For 10 crystals that contain lanthanum, the formation energy and net spin moment per atom were computed with PBEsol in the unnamed plane-wave code. The table shows them.

| crystal | formation energy (eV/atom) | net moment per atom (μB) |
|---|---|---|
| LaTbFe2Co2 (Imm2) | −0.07 | 1.80 |
| LaFe3O6 (P3m1) | −1.39 | 1.46 |
| LaTbCo4 (F-43m) | −0.14 | 1.36 |
| LaYMn2O6 (P-3m1) | −2.61 | 0.80 |
| LaScFeBiO6 (R3) | −2.39 | 0.50 |
| La2FeSnS6 (Fm-3m) | −1.04 | 0.17 |
| La2AlFeO6 (P4/mmm) | −2.92 | 0.13 |
| LaCeCu2Sn2 (P-6m2) | −0.52 | 0.12 |
| La2TiMnO6 (Fm-3m) | −2.99 | 0.10 |
| La2TiBiO6 (R3) | −2.77 | 0.10 |

Crystals with a larger net spin moment per atom mostly have a higher formation energy as well, though not without exceptions. Compare LaYMn2O6 with LaCeCu2Sn2: net spin moment per atom 0.80 μB against 0.12 μB, formation energy −2.61 eV/atom against −0.52 eV/atom. The net spin moment per atom of LaYMn2O6 is larger, and still its formation energy is lower.